### Summary of defect formation energy, maximum shift of a host atom and density of states near the Fermi level for nitrogen interstitials

This memo covers 8 nitrogen interstitials. Their defect formation energy, maximum shift of a host atom and density of states near the Fermi level were calculated with VASP using PBE, and the results are tabulated below.

| crystal | crystal structure | defect | defect formation energy (eV) | max. shift of a host atom (Å) | DOS within 0.4 eV of the Fermi level (states/eV per atom) |
|---|---|---|---|---|---|
| ZrHfCu2Si4 | P4mm | N interstitial, cell of 33 atoms | 0.39 | 0.2 | 0.30 |
| MoN | P6_3/mmc | N interstitial, cell of 33 atoms | 3.82 | 0.8 | 0.40 |
| Al | hcp | N interstitial, −2.4% biaxial strain in the (0001) plane, cell of 37 atoms | -0.72 | 0.2 | 0.39 |
| Fe | I4/mmm | N interstitial, cell of 33 atoms | -0.12 | 0.1 | 1.26 |
| Nb3CN2 | P-6m2 | N interstitial, cell of 25 atoms | 2.32 | 0.4 | 0.24 |
| GaInAsN | R3m | N interstitial, −1% biaxial strain in the (0001) plane, cell of 29 atoms | 2.38 | 1.4 | 0.17 |
| TaNbN2 | Imm2 | N interstitial, cell of 33 atoms | 4.22 | 0.6 | 0.14 |
| Ni3N | P6_322 | N interstitial, cell of 25 atoms | 3.19 | 0.3 | 0.63 |

The data suggest that the defect formation energy is generally higher for crystals with a larger maximum shift of a host atom. Compare the N interstitial in GaInAsN with the N interstitial in TaNbN2: maximum shift of a host atom 1.4 Å against 0.6 Å, defect formation energy 2.38 eV against 4.22 eV. Here the larger maximum shift of a host atom comes with a lower defect formation energy, contrary to the tendency.